Density of states near the Fermi level and Fermi velocity for crystals of two elements

For 9 crystals of two elements, the density of states near the Fermi level and Fermi velocity below were calculated with LDA using VASP. Geometries come from a prior relaxation with PBE. Unlike the other columns, the mean atomic mass comes from the formula alone.

\begin{tabular}{lrrr}
\hline
crystal & mean atomic mass (u) & DOS within 0.2 eV of the Fermi level (states/eV per atom) & mean Fermi velocity (×10⁵ m/s) \\
\hline
CoSi2 (fluorite) & 38 & 0.4 & 7.377 \\
V3Ga (Cmmm) & 56 & 1.2 & 2.779 \\
FeNi3 (Cu3Au type) & 58 & 0.9 & 2.850 \\
SiSn (CsCl type) & 73 & 0.6 & 13.425 \\
CoRh (WC type) & 81 & 1.4 & 3.072 \\
GaSn (NiAs type) & 94 & 0.5 & 10.925 \\
InSe (rock salt) & 97 & 0.5 & 8.298 \\
TaNb2 (Fmmm) & 122 & 1.5 & 4.659 \\
IrRu (P4/mmm) & 147 & 0.9 & 6.701 \\
\hline
\end{tabular}

- The highest Fermi velocity belongs to SiSn (13.425 ×10⁵ m/s), the lowest Fermi velocity to V3Ga (2.779 ×10⁵ m/s).
- The Fermi velocity mostly falls as the density of states near the Fermi level rises, being lower in crystals whose density of states near the Fermi level is higher.
- Against this, SiSn has a higher density of states near the Fermi level than CoSi2 (0.6 states/eV per atom against 0.4 states/eV per atom) but a higher Fermi velocity (13.425 ×10⁵ m/s against 7.377 ×10⁵ m/s).
- TaNb2 is also an exception: its density of states near the Fermi level is higher than that of V3Ga (1.5 states/eV per atom against 1.2 states/eV per atom), yet its Fermi velocity, 4.659 ×10⁵ m/s, is higher than the 2.779 ×10⁵ m/s of V3Ga.